### Calculated linear thermal expansion coefficient at 300 K, product of resistivity and mean free path and heat capacity at 300 K for elemental crystals

Each row holds one of 9 elemental crystals, with its linear thermal expansion coefficient at 300 K, product of resistivity and mean free path and heat capacity at 300 K as calculated by PBEsol in Quantum ESPRESSO.

```
crystal	linear thermal expansion at 300 K (×10⁻⁶/K)	resistivity × mean free path (×10⁻¹⁶ Ω m²)	isobaric heat capacity at 300 K (J/(K·mol of atoms))
Ba (bcc)	18.68	22.53	26.0
La (fcc)	2.10	6.91	26.0
Hf (fcc)	7.41	5.93	25.8
Pd (fcc)	10.37	4.08	25.6
Ag (hcp)	16.88	8.25	25.4
Ru (fcc)	7.52	3.47	24.7
V (bcc)	7.95	3.37	24.6
Mg (hcp)	22.98	9.50	24.5
Li (bcc)	39.12	9.45	23.6
```

In most cases, a crystal whose linear thermal expansion coefficient at 300 K is larger also has a larger product of resistivity and mean free path. Compare V with La: V has a larger linear thermal expansion coefficient at 300 K (7.95 ×10⁻⁶/K against 2.10 ×10⁻⁶/K), and still its product of resistivity and mean free path is smaller (3.37 ×10⁻¹⁶ Ω m² against 6.91 ×10⁻¹⁶ Ω m²).